## Crystals that contain selenium compared by elastic constant C11, density of states near the Fermi level, elastic constant C33 and shear modulus

The following 7 crystals that contain selenium were calculated with rVV10, using the unnamed plane-wave code. For each crystal the table shows the elastic constant C11, density of states near the Fermi level, elastic constant C33 and shear modulus.

\begin{tabular}{lrrrrr}
\hline
crystal & structure & C11 (GPa) & DOS within 0.2 eV of the Fermi level (states/eV per atom) & C33 (GPa) & shear modulus (GPa) \\
\hline
TaSe2 & P6\_3/mmc & 145.7 & 0.866 & 54.37 & 22.21 \\
NbSbSe4 & P-6m2 & 94.1 & 0.828 & 42.16 & 9.26 \\
Sn3Te5Se & R3 & 59.4 & 0.579 & 58.44 & 8.69 \\
Ti2Se2C & I4/mmm & 217.3 & 0.574 & 32.19 & 31.95 \\
NiSe2 & P6\_3mc & 131.8 & 0.495 & 59.40 & 16.57 \\
Hf2Te3Se & P3m1 & 88.8 & 0.224 & 39.30 & 15.32 \\
Hf3Te5Se & R3 & 77.1 & 0.214 & 38.40 & 19.33 \\
\hline
\end{tabular}

The shear modulus is highest for Ti2Se2C (31.95 GPa) and lowest for Sn3Te5Se (8.69 GPa). The elastic constant C11 and the shear modulus tend to go together in this table: a higher elastic constant C11 usually comes with a higher shear modulus. The trend does not hold for NbSbSe4 and Hf3Te5Se. The elastic constant C11 is 94.1 GPa for NbSbSe4 and 77.1 GPa for Hf3Te5Se, while the shear modulus is 9.26 GPa and 19.33 GPa respectively, so the shear modulus of NbSbSe4 is lower.